## Transverse speed of sound and Young's modulus of crystals of two elements

We have now calculated the transverse speed of sound and Young's modulus for 8 crystals of two elements, using MACE-MPA-0 in MACE 0.3.16, and the results are collected in the table.

```
crystal	transverse speed of sound (km/s)	Young's modulus (GPa)
SnS2 (I-42d)	1.5	18.4
TaCu (R-3m)	1.6	94.6
SiGe (NiAs type)	2.2	59.0
MnW (CsCl type)	2.2	199.3
CoPt (Pmma)	2.4	239.2
MnS (R-3m)	2.8	82.4
MnFe2 (C2/m)	3.2	218.2
TaIr3 (Cu3Au type)	3.3	560.5
```

On the whole, the Young's modulus follows the transverse speed of sound upward, although some crystals may not fit the trend. The trend does not hold for MnS compared with MnW. With 2.8 km/s against 2.2 km/s, MnS has the higher transverse speed of sound, but its Young's modulus of 82.4 GPa is lower than that of MnW, which is 199.3 GPa.